Using PBEsol within VASP, we calculated the density of states near the Fermi level and work function of 16 films with (11-20) faces. The results are collected in the table.

```
crystal            crystal structure                     film  DOS within 0.2 eV of the Fermi level (states/eV per atom)  work function (eV)
FeCoNi(11-20)                   P3m1                    3.7 Å                                                        1.3                 4.5
VAl(11-20)                   WC type                    8.2 Å                                                        1.2                 4.0
AlCoNi(11-20)                   P3m1                    6.5 Å                                                        1.1                 4.4
Fe2Si(11-20)                   P-3m1                    5.8 Å                                                        0.9                 4.9
Ba2PdPtAs2(11-20)                  –   9 Å, Pt at the surface                                                        0.8                 3.4
NbN(11-20)                 NiAs type                    4.4 Å                                                        0.8                 4.0
Al2NiAg(11-20)                  R-3m                    5.6 Å                                                        0.5                 4.3
SrSi2(11-20)                    R-3m                    9.7 Å                                                        0.5                 3.2
Al3Ni(11-20)                    R-3m                    7.1 Å                                                        0.5                 4.3
ZnCuS2(11-20)                   P3m1                    7.3 Å                                                        0.5                 5.9
WSiC2(11-20)                     R3m                    7.7 Å                                                        0.4                 4.7
LiOsO3(11-20)                   R-3c                    7.6 Å                                                        0.4                 5.3
TiCuO2(11-20)                   R-3m                    4.4 Å                                                        0.4                 3.5
ScTaC2(11-20)                   R-3m                    9.5 Å                                                        0.3                 3.7
CaSi2(11-20)                       –  12 Å, Ca at the surface                                                        0.2                 4.0
Si2GeC(11-20)                    R3m                    6.8 Å                                                        0.2                 4.6
```

The work function ranges from 3.2 eV for SrSi2(11-20) to 5.9 eV for ZnCuS2(11-20). No consistent trend connects the density of states near the Fermi level with the work function in the present data.